Values of maximum zone-centre phonon frequency without LO shift and minimum direct gap in a set of crystals with the rock-salt structure

For 6 crystals with the rock-salt structure, the maximum zone-centre phonon frequency without LO shift and minimum direct gap were calculated with WC using SIESTA, and the results are collected below.

<table>
<tr><th>crystal</th><th>max. phonon at Γ, no LO shift (cm⁻¹)</th><th>minimum direct gap (eV)</th></tr>
<tr><td>PbTe</td><td>52.09</td><td>0.7</td></tr>
<tr><td>TlCl</td><td>92.36</td><td>2.1</td></tr>
<tr><td>CsCl</td><td>115.07</td><td>5.2</td></tr>
<tr><td>KCl</td><td>145.27</td><td>5.3</td></tr>
<tr><td>SrS</td><td>193.06</td><td>2.9</td></tr>
<tr><td>AlN</td><td>469.86</td><td>5.6</td></tr>
</table>

In most cases, the higher the maximum zone-centre phonon frequency without LO shift, the larger the minimum direct gap. Compared with CsCl, SrS has a higher maximum zone-centre phonon frequency without LO shift (193.06 cm⁻¹ versus 115.07 cm⁻¹) and yet a smaller minimum direct gap (2.9 eV versus 5.2 eV). AlN has the largest minimum direct gap (5.6 eV) and PbTe the smallest minimum direct gap (0.7 eV).